We calculated the lattice parameter b, lattice parameter a and density of 6 crystals of space group Cmmm that contain hydrogen with PBEsol, running the unnamed code, and the values are set out in the table below.

| crystal | b (Å) | a (Å) | density (g/cm³) |
|---|---|---|---|
| Ca2NiH4 | 7.00 | 6.848 | 2.837 |
| VAsH | 8.87 | 5.192 | 5.908 |
| Cd2NiH4 | 6.87 | 5.899 | 6.903 |
| Zn2NiH4 | 6.41 | 5.358 | 5.910 |
| Mg2NiH4 | 6.36 | 6.126 | 2.927 |
| RbKAl2H8 | 7.14 | 7.105 | 2.180 |

As a tendency, the lattice parameter a decreased across the table as the density increased. One exception was Cd2NiH4: its density was higher than that of VAsH (6.903 g/cm³ against 5.908 g/cm³), yet its lattice parameter a, 5.899 Å, was larger than the 5.192 Å of VAsH. The values of the density spanned the range between RbKAl2H8, with 2.180 g/cm³, and Cd2NiH4, with 6.903 g/cm³.